Calculated defect formation energy, maximum gap near the Fermi level and maximum shift of a host atom of point defects in crystals that contain gallium

This table gives the defect formation energy, maximum gap near the Fermi level and maximum shift of a host atom of 15 point defects in crystals that contain gallium. All values were calculated with PBE using GPAW 26.7.0.

```
crystal     crystal structure                                               defect  defect formation energy (eV)  max. gap near the Fermi level (eV)  max. shift of a host atom (Å)
GaB2As3                  Imm2                          B vacancy, cell of 29 atoms                           1.4                               0.363                            0.3
LiGaAsI                   R3m                    Ga interstitial, cell of 29 atoms                           1.7                               0.446                            0.4
AlGaH6                   Imma  H vacancy (next to 1 Al and 1 Ga), cell of 31 atoms                           0.8                               0.943                            0.2
Al5GaAs6                   Cm                     H interstitial, cell of 37 atoms                           1.7                               1.023                            0.5
AlGa2SbAs2               Imm2          As vacancy (next to 4 Ga), cell of 29 atoms                           3.1                               0.217                            0.6
AlGa2As3                I-4m2                  Ga-on-Al antisite, cell of 54 atoms                           0.3                               0.576                            0.0
CaGaGeH                  P3m1                     H interstitial, cell of 37 atoms                           1.1                               0.324                            0.2
GaAlAs2                 P-4m2                    As interstitial, cell of 33 atoms                           3.5                               0.571                            0.8
MnGa2Se4                I-42m                     H interstitial, cell of 29 atoms                           0.7                               0.594                            0.2
GaInTeSe                    –           Te-on-Se antisite, sheet, cell of 36 atoms                           0.4                               1.556                            0.1
Ga2TeSe                     –                  Se vacancy, sheet, cell of 35 atoms                           3.1                               0.501                            0.2
Ga2SeS                      –                   S vacancy, sheet, cell of 35 atoms                           3.0                               0.830                            0.2
AlGaInAs3                  Cm    In-on-Ga antisite (site 2 of 2), cell of 24 atoms                           0.3                               0.258                            0.1
Ga2TeS2                I4_1md                    Li interstitial, cell of 31 atoms                          -0.4                               1.867                            0.1
Al3GaB2As6                 Cm                    Ga interstitial, cell of 37 atoms                           1.9                               0.367                            1.3
```

The smallest maximum shift of a host atom in this set is that of the Ga-on-Al antisite in AlGa2As3 (0.0 Å), and the largest is that of the Ga interstitial in Al3GaB2As6 (1.3 Å). Looking at the defect formation energies and maximum shifts of a host atom together, a higher defect formation energy is mostly accompanied by a larger maximum shift of a host atom. This does not hold for the Se vacancy in Ga2TeSe and the Ga interstitial in LiGaAsI. Although the defect formation energy of the Se vacancy in Ga2TeSe is higher (3.1 eV compared with 1.7 eV), its maximum shift of a host atom of 0.2 Å is smaller than the 0.4 Å of the Ga interstitial in LiGaAsI. Likewise, the S vacancy in Ga2SeS does not follow the trend when compared with the B vacancy in GaB2As3. With a defect formation energy of 3.0 eV, the S vacancy in Ga2SeS exceeds the 1.4 eV of the B vacancy in GaB2As3, while its maximum shift of a host atom (0.2 Å) is smaller than the 0.3 Å found for the B vacancy in GaB2As3. I find a mean maximum shift of a host atom of 0.5 Å for the 8 crystals that contain arsenic, and 0.2 Å for the rest. I treat all defects as neutral, and the reference for exchanged atoms is the pure elements.